### Work function and net spin moment per atom across films that contain aluminium, calculated values

For 6 films that contain aluminium I calculated the work function and net spin moment per atom with PBE in VASP. The results are in the table that follows.

\begin{tabular}{lrrrr}
\hline
crystal & crystal structure & film & work function (eV) & net moment per atom (μB) \\
\hline
MnCrAlSb(001) & P2\_1 & 5.0 Å & 4.15 & 1.664 \\
Mn2AlSb(100) & – & 10 Å, Sb at the surface & 4.26 & 1.304 \\
Mn2AlB2(100) & Cmmm & 10.1 Å & 4.51 & 0.517 \\
AlCo(100) & – & 8 Å, Al at the surface & 4.33 & 0.297 \\
Al4CuRu(100) & – & 13 Å, Ru at the surface & 4.45 & 0.068 \\
Al2CoNi(110) & P4/mmm & 6.1 Å & 4.78 & 0.053 \\
\hline
\end{tabular}

- In general, a larger net spin moment per atom goes with a smaller work function in this set, with some exceptions.
- Not every crystal fits. Compared with AlCo(100), Mn2AlB2(100) has a larger net spin moment per atom (0.517 μB versus 0.297 μB) but a larger work function (4.51 eV versus 4.33 eV).
- Crystals that contain manganese (3 of them) average 1.162 μB in net spin moment per atom, while the remaining ones average 0.139 μB.
- Of all entries, MnCrAlSb(001) shows the largest net spin moment per atom (1.664 μB), while Al2CoNi(110) shows the smallest net spin moment per atom (0.053 μB).